A table of caesium vacancies with their maximum shift of a host atom and outward shift of the neighbours

We consider 10 caesium vacancies. Their maximum shift of a host atom and outward shift of the neighbours, given in the table, are results of PBE calculations carried out in GPAW.

```
crystal     crystal structure                                      defect  max. shift of a host atom (Å)  mean outward shift of neighbours (Å)
CsAuSe                   Cmcm                Cs vacancy, cell of 23 atoms                          0.571                                -0.054
Cs3SbAsI9                P3m1  Cs vacancy (site 1 of 3), cell of 27 atoms                          0.200                                 0.008
CsKTeCl6                F-43m                Cs vacancy, cell of 35 atoms                          0.045                                 0.013
CsRbZrCl6               F-43m                Cs vacancy, cell of 35 atoms                          0.051                                 0.033
CsAuBr3                I4/mmm                Cs vacancy, cell of 29 atoms                          0.146                                 0.058
Cs2InAgBr6              Fm-3m                Cs vacancy, cell of 29 atoms                          0.129                                 0.073
Cs2CdHgF6               Fm-3m                Cs vacancy, cell of 29 atoms                          0.122                                 0.080
CsGaS2                   C2/c                Cs vacancy, cell of 31 atoms                          0.383                                 0.096
CsH                 CsCl type                Cs vacancy, cell of 31 atoms                          0.384                                 0.142
Cs2Se                    Pnma  Cs vacancy (3-fold site), cell of 23 atoms                          0.366                                 0.289
```

The largest outward shift of the neighbours in the table belongs to the Cs vacancy in Cs2Se (0.289 Å), the smallest to the Cs vacancy in CsAuSe (-0.054 Å). In this table, the maximum shift of a host atom and the outward shift of the neighbours show no clear relation to each other.